The table gives the shear modulus, bulk modulus and volume per atom calculated for 9 crystals of space group P1. The calculations were performed with VASP at the PBEsol level. Unlike the other columns, the mean atomic mass is determined by the composition alone and was not calculated.

```
crystal       mean atomic mass (u)  shear modulus (GPa)  bulk modulus (GPa)  volume per atom (Å³)
In4Te3S3                        94                   13                  22                 30.65
SiGeSnO6                        35                   18                  29                 14.40
Te5Se                          119                   22                  35                 30.59
Cd2GeSnAsP3                     73                   31                  66                 24.29
BPS3O                           26                   36                  44                 16.77
Be2SiSnSb3As                    76                   37                  60                 24.45
YScSiGeO7                       32                   53                 136                 12.58
ZrHf2SnO8                       58                   87                 211                 11.59
Al3In2BN6                       34                  108                 197                 10.88
```

On the whole, crystals with a higher shear modulus are found to have a higher bulk modulus. An exception is found for BPS3O and Cd2GeSnAsP3. The shear modulus of BPS3O is higher (36 GPa against 31 GPa), yet its bulk modulus is lower (44 GPa against 66 GPa).

These calculations do not reveal whether each of the crystals can be produced. Several of them have so far been described only on paper.